The table holds calculated ionisation energy and band gap. It covers 7 sheets that contain carbon. The calculations used PBE in GPAW.

| crystal | ionisation energy (eV) | band gap (eV) |
|---|---|---|
| SiC | 5.04 | 2.526 |
| Si3GeC4 | 4.99 | 2.383 |
| GeSiC2 | 4.94 | 2.295 |
| SiGe3C4 | 4.89 | 2.188 |
| Si5C3 | 4.85 | 1.256 |
| GeC | 4.85 | 2.087 |
| CoC2S2N2 | 4.81 | 0.000 |

In most cases a higher ionisation energy goes with a larger band gap. This is a tendency, not a law. SiC has the highest ionisation energy in the table, 5.04 eV. CoC2S2N2 has the lowest ionisation energy, 4.81 eV.